For 11 films with (100) faces we calculated the ionisation energy and band gap with HSE06@PBE in GPAW, and the results are gathered in the table below. Before these calculations, all structures were relaxed with PBE.

```
crystal	crystal structure	film	ionisation energy (eV)	band gap (eV)
KClO3(100)	Pnma	20.7 Å	7.636	6.91
BaClF(100)	P4/nmm	6.6 Å	7.016	5.98
SrI2(100)	Pnma	12.6 Å	6.937	4.79
Li3AgBrCl3(100)	I4mm	7.8 Å	7.089	4.29
Ga2O3(100)	C2/m	18.2 Å	8.381	3.68
GeO2(100)	rutile	11.2 Å	9.711	3.44
AlIn2AsP2(100)	Imm2	4.2 Å	5.933	2.59
Si3Sn(100)	Fmm2	8.1 Å, H-capped	5.037	1.75
KMgSb(100)	P4/nmm	14.5 Å	3.969	1.55
AlGa4P5(100)	Imm2	5.8 Å	5.932	1.15
SiSnSeO3(100)	–	9 Å, Se at the surface	5.509	0.90
```

The band gap ranges from 0.90 eV for SiSnSeO3(100) up to 6.91 eV for KClO3(100). As a rule of thumb for this table, a larger band gap goes along with a higher ionisation energy, though not in every case. BaClF(100) and GeO2(100) break the pattern: BaClF(100) has the larger band gap of the two (5.98 eV versus 3.44 eV), and still its ionisation energy (7.016 eV) is lower than that of GeO2(100) (9.711 eV). The same happens with SrI2(100) and Ga2O3(100): although the band gap of SrI2(100) is larger (4.79 eV compared with 3.68 eV), the ionisation energy of SrI2(100) is lower, at 6.937 eV against 8.381 eV for Ga2O3(100). The 3 crystals that contain chlorine have a mean band gap of 5.73 eV, while the others average 2.48 eV.